# Calculated electron affinity and band gap of films with (100) faces that contain sulfur

Calculations with PBEsol, carried out in GPAW, yielded the electron affinity and band gap of the 13 films with (100) faces that contain sulfur shown in the table.

<table>
<tr><th>crystal</th><th>crystal structure</th><th>film</th><th>electron affinity (eV)</th><th>band gap (eV)</th></tr>
<tr><td>Li3PS4(100)</td><td>I-42m</td><td>5.5 Å</td><td>3.01</td><td>2.674</td></tr>
<tr><td>LiGaS2(100)</td><td>Pna2_1</td><td>16.4 Å</td><td>3.62</td><td>2.447</td></tr>
<tr><td>Zn2HgSeS2(100)</td><td>Imm2</td><td>3.9 Å</td><td>3.80</td><td>2.016</td></tr>
<tr><td>LiGaSeS(100)</td><td>Pmn2_1</td><td>9.7 Å</td><td>3.83</td><td>1.959</td></tr>
<tr><td>CdHgS2(100)</td><td>Pmn2_1</td><td>4.2 Å</td><td>4.02</td><td>1.882</td></tr>
<tr><td>CdPb2S3(100)</td><td>Immm</td><td>4.0 Å</td><td>3.04</td><td>1.845</td></tr>
<tr><td>MgZn4S5(100)</td><td>I-4</td><td>12.8 Å</td><td>4.42</td><td>1.632</td></tr>
<tr><td>Cd5SeS4(100)</td><td>Imm2</td><td>8.3 Å</td><td>4.36</td><td>1.577</td></tr>
<tr><td>Pb3Te2S(100)</td><td>I4/mmm</td><td>4.5 Å</td><td>3.70</td><td>1.068</td></tr>
<tr><td>Pb2SeS(100)</td><td>Pmn2_1</td><td>8.6 Å</td><td>3.56</td><td>0.986</td></tr>
<tr><td>Pb6SeS5(100)</td><td>C2/m</td><td>12.6 Å</td><td>3.62</td><td>0.877</td></tr>
<tr><td>Pb4TeSe2S(100)</td><td>I4/mmm</td><td>12.3 Å</td><td>3.54</td><td>0.684</td></tr>
<tr><td>KMnCuS2(100)</td><td>I-4m2</td><td>3.9 Å</td><td>3.05</td><td>0.149</td></tr>
</table>

No clear relation between the band gap and the electron affinity is apparent in this table. The largest electron affinity in the table is found for MgZn4S5(100) (4.42 eV), the smallest for Li3PS4(100) (3.01 eV).